### Exercise: substitution energy, change in volume per atom and distance to the site's neighbours for a set of point defects in crystals that contain arsenic

Consider the following 11 point defects in crystals that contain arsenic. Their substitution energy, change in volume per atom and distance to the site's neighbours were calculated using UPET at the PET-MAD-S 1.6 level, and the results are given in the table.

\begin{tabular}{lrrrrr}
\hline
crystal & crystal structure & defect & substitution energy (eV) & change in volume (\%) & mean distance to neighbours (Å) \\
\hline
AlGa2AsN2 & P3m1 & Sn-doped, cell of 24 atoms & 3.724 & 4.3 & 2.160 \\
CdPd5As & P4/mmm & Pb-doped, cell of 28 atoms & 1.543 & 2.8 & 2.649 \\
ScAlAs2 & R-3m & Ge-doped, cell of 28 atoms & 1.408 & 0.8 & 2.731 \\
SnAs & rock salt & Si-doped, cell of 32 atoms & 0.974 & -0.5 & 2.827 \\
Ga3BiAs2 & Cm & Ge-doped, cell of 24 atoms & 0.914 & 0.8 & 2.629 \\
Ga2AsP & Cm & Sn-doped, +2\% biaxial strain in the (010) plane, cell of 32 atoms & 0.896 & 0.8 & 2.568 \\
Al3Ga3SbAs3P2 & P31m & Sn-doped, cell of 36 atoms & 0.829 & 1.4 & 2.606 \\
AlGa3SbAsP2 & Aem2 & Be-doped, cell of 32 atoms & 0.730 & -1.8 & 2.270 \\
GaBAs2 & R3m & Al-doped, cell of 28 atoms & -0.149 & 0.2 & 2.365 \\
In2SbAs & P4mm & Se-doped, cell of 32 atoms & -0.429 & 0.4 & 2.440 \\
Al3SbAs2 & Imm2 & S-doped, cell of 30 atoms & -1.245 & -2.3 & 2.499 \\
\hline
\end{tabular}

At one end of the range of substitution energies stands Sn-doped AlGa2AsN2, with 3.724 eV. At the other end is S-doped Al3SbAs2, with -1.245 eV. Crystals with a larger change in volume per atom tend, on the whole, to have a higher substitution energy as well. Compare Sn-doped Al3Ga3SbAs3P2 with Si-doped SnAs. The change in volume per atom of Sn-doped Al3Ga3SbAs3P2 is larger (1.4 % against -0.5 %), while its substitution energy is lower (0.829 eV against 0.974 eV). Of the crystals listed, 4 contain antimony. Their mean substitution energy is -0.029 eV, against 1.330 eV for the others.

Defect energies here refer to neutral defects, with atoms exchanged with the pure elements.